Crystals of three elements: onset of strong absorption, density, extinction coefficient at 193 nm and median optical transition energy

The table below lists the onset of strong absorption, density, extinction coefficient at 193 nm and median optical transition energy of 11 crystals of three elements, all calculated with SCAN in VASP.

| crystal | structure | onset of absorption above 10 per μm (eV) | density (g/cm³) | extinction coefficient at 193 nm | median optical transition energy (eV) |
|---|---|---|---|---|---|
| CdSiAs2 | I-42d | 2.1 | 5.1 | 2.42 | 3.762 |
| MgSiAs2 | I-42d | 2.6 | 3.6 | 2.45 | 4.532 |
| AgNbO3 | P4mm | 2.9 | 6.4 | 1.52 | 5.771 |
| AgGaS2 | I-42d | 2.9 | 4.7 | 1.57 | 6.000 |
| LiNbO3 | P4mm | 4.0 | 3.8 | 1.48 | 6.471 |
| Ba3PbO4 | Amm2 | 3.1 | 6.9 | 0.83 | 6.552 |
| BaTiO3 | P4mm | 3.2 | 6.0 | 0.76 | 7.023 |
| Ba3SnO4 | Amm2 | 3.0 | 6.1 | 0.91 | 7.024 |
| ScB3N4 | P-43m | 4.1 | 3.5 | 1.17 | 8.880 |
| Ba2SnO4 | I4/mmm | 4.6 | 6.6 | 0.76 | 8.988 |
| Ca2GeO4 | I4/mmm | 5.3 | 4.4 | 0.41 | 9.832 |

- Looking down the columns, crystals with a higher median optical transition energy usually show a lower extinction coefficient at 193 nm.
- Compare ScB3N4 with Ba3PbO4. Although ScB3N4 has the higher median optical transition energy, 8.880 eV against 6.552 eV, its extinction coefficient at 193 nm of 1.17 is higher than that of Ba3PbO4, 0.83.
- If you sort by extinction coefficient at 193 nm, MgSiAs2 comes out on top with 2.45 and Ca2GeO4 at the bottom with 0.41.
- Splitting the table helps here: 7 crystals contain oxygen, with a mean extinction coefficient at 193 nm of 0.95, while the others average 1.90.